Entries: 11 crystals of three elements. Columns: density and mean nearest-neighbour distance, as calculated with r2SCAN+rVV10 in VASP. The atomic mass column is taken from the formula and was not calculated.

```
crystal     structure  mean atomic mass (u)  density (g/cm³)  mean nearest-neighbour distance (Å)
W3MoO8          P-6m2                 64.62             9.45                                 2.04
Ru4Si3Ge           R3                 70.15             8.77                                 2.40
Nb6AlSn          Pm-3                 87.89             8.04                                 2.65
GeBi2Se4        I-4m2                115.21             7.02                                 2.84
CdGeSe           P3m1                 88.00             6.49                                 2.77
SiGe3O8          Cmmm                 31.16             5.78                                 1.83
Zr2Sn3Se10       C2/m                 88.55             5.58                                 2.70
MgHgS2            R3m                 72.25             5.53                                 2.49
SiGe5C2          P3m1                 51.91             4.77                                 2.16
GaB2N3           Amm2                 22.23             3.66                                 1.52
Al2PN           P-4m2                 24.74             2.79                                 2.06
```

The mean nearest-neighbour distance ranges from 1.52 Å for GaB2N3 to 2.84 Å for GeBi2Se4. Crystals with a larger mean nearest-neighbour distance mostly have a higher mean atomic mass. Not every pair follows this. For CdGeSe the mean nearest-neighbour distance is 2.77 Å, for Zr2Sn3Se10 it is 2.70 Å, yet the mean atomic mass of CdGeSe, at 88.00 u, is lower than the 88.55 u of Zr2Sn3Se10. With almost equal mean nearest-neighbour distance, 2.04 Å for W3MoO8 and 2.06 Å for Al2PN, the two still differ clearly in mean atomic mass, at 64.62 u and 24.74 u.